## Results for crystals that contain zinc: band gaps

The table lists band gaps for 8 crystals that contain zinc, calculated with PBEsol+D3(BJ) in GPAW 26.7.0. Geometries come from an earlier relaxation with r2SCAN. Only the mean atomic mass is not computed here. It is derived from the formula.

| crystal | structure | band gap (eV) | mean atomic mass (u) |
|---|---|---|---|
| LaZn3SiPb | P6_3/mmc | 0.00 | 95.06 |
| Zn2CdCuO4 | P3m1 | 0.00 | 46.34 |
| ZnCdO2 | P3m1 | 0.00 | 52.45 |
| LiZn3 | P6_3/mmc | 0.00 | 50.77 |
| SrZn2As2 | P-3m1 | 0.27 | 73.64 |
| ZnTe | P6_422 | 0.44 | 96.49 |
| Zn2Cd2TeSe2S | Pmm2 | 0.52 | 84.15 |
| ZnSi2SnO6 | C2/c | 3.19 | 33.63 |

The band gap and the mean atomic mass show no clear relation in this table.